### Crystals with the rock-salt structure: bulk modulus, mean nearest-neighbour distance, longitudinal speed of sound and elastic constant C11

Below, 13 crystals with the rock-salt structure are listed together with their bulk modulus, mean nearest-neighbour distance, longitudinal speed of sound and elastic constant C11. All values were obtained from calculations with MACE-MPA-0 in MACE.

| crystal | bulk modulus (GPa) | mean nearest-neighbour distance (Å) | longitudinal speed of sound (km/s) | C11 (GPa) |
|---|---|---|---|---|
| NbN | 334.9 | 2.225 | 7.220 | 635.27 |
| ScN | 190.8 | 2.258 | 9.809 | 384.15 |
| TiB | 190.1 | 2.249 | 8.691 | 415.53 |
| GeO | 181.3 | 2.393 | 6.560 | 275.52 |
| InN | 170.9 | 2.347 | 5.986 | 275.29 |
| ThN | 170.1 | 2.593 | 4.885 | 292.25 |
| LaO | 163.0 | 2.550 | 5.667 | 269.27 |
| YN | 157.9 | 2.458 | 7.444 | 306.67 |
| LaN | 124.0 | 2.650 | 5.500 | 194.06 |
| EuO | 98.0 | 2.542 | 4.612 | 184.65 |
| GaAs | 74.5 | 2.666 | 4.383 | 156.13 |
| YBi | 51.7 | 3.175 | 3.455 | 120.94 |
| RbF | 23.1 | 2.860 | 3.294 | 49.12 |

In most cases, the bulk modulus is lower where the mean nearest-neighbour distance is larger. The tendency is not followed by ThN and YN. Although the mean nearest-neighbour distance of ThN is larger (2.593 Å against 2.458 Å), its bulk modulus is higher than that of YN (170.1 GPa against 157.9 GPa). Nearly equal mean nearest-neighbour distance (2.225 Å for NbN, 2.258 Å for ScN) does not imply similar bulk modulus here, as the values of 334.9 GPa and 190.8 GPa show. In the series ScN 2.258 Å, YN 2.458 Å, LaN 2.650 Å, one element is replaced by the next one down its group, and the mean nearest-neighbour distance rises at each step.